Below are 10 crystals that contain tin with their density and volume per atom. I computed every value in the unnamed plane-wave code at the r2SCAN+D3(BJ)-ATM level.

```
crystal,structure,density (g/cm³),volume per atom (Å³)
ZnIn2SnO6,P-6m2,6.7,12.6
WSnSeS3,P3m1,6.3,21.0
CdCu3SiSnO8,R3m,6.2,11.1
Sn2O3,C2/m,6.0,15.9
K2La2Zr3SnO12,I4mm,5.6,13.8
Sn4Se7S,Pm,5.6,26.2
HfSnS4,P2/m,5.1,23.1
SnTeS,P4_2mc,4.9,31.2
SiSn,wurtzite,4.5,26.9
GeSn3S8,I-42m,3.8,25.2
```

The volume per atom ranges from 11.1 Å³ for CdCu3SiSnO8 up to 31.2 Å³ for SnTeS. On the whole, a higher density goes with a smaller volume per atom in this table. WSnSeS3 has a higher density than K2La2Zr3SnO12 (6.3 g/cm³ against 5.6 g/cm³), yet its volume per atom is larger (21.0 Å³ against 13.8 Å³). The heavier atoms of WSnSeS3 explain why it is denser than K2La2Zr3SnO12 despite taking up more volume per atom. Their mean mass is 80 u, while that of K2La2Zr3SnO12 is 47 u. Because density is mean atomic mass divided by volume per atom, this is the whole reason. The tendency likewise fails for SnTeS against GeSn3S8. The density is higher for SnTeS (4.9 g/cm³) than for GeSn3S8 (3.8 g/cm³), while the volume per atom is larger for SnTeS (31.2 Å³) than for GeSn3S8 (25.2 Å³). Compared with GeSn3S8, SnTeS is denser although its volume per atom is larger. Density equals the mean atomic mass divided by the volume per atom, and the mean atomic mass of SnTeS is 93 u, against 57 u for GeSn3S8. That explains it. WSnSeS3 and CdCu3SiSnO8 have nearly the same density (6.3 g/cm³ and 6.2 g/cm³), but clearly different volume per atom: 21.0 Å³ against 11.1 Å³.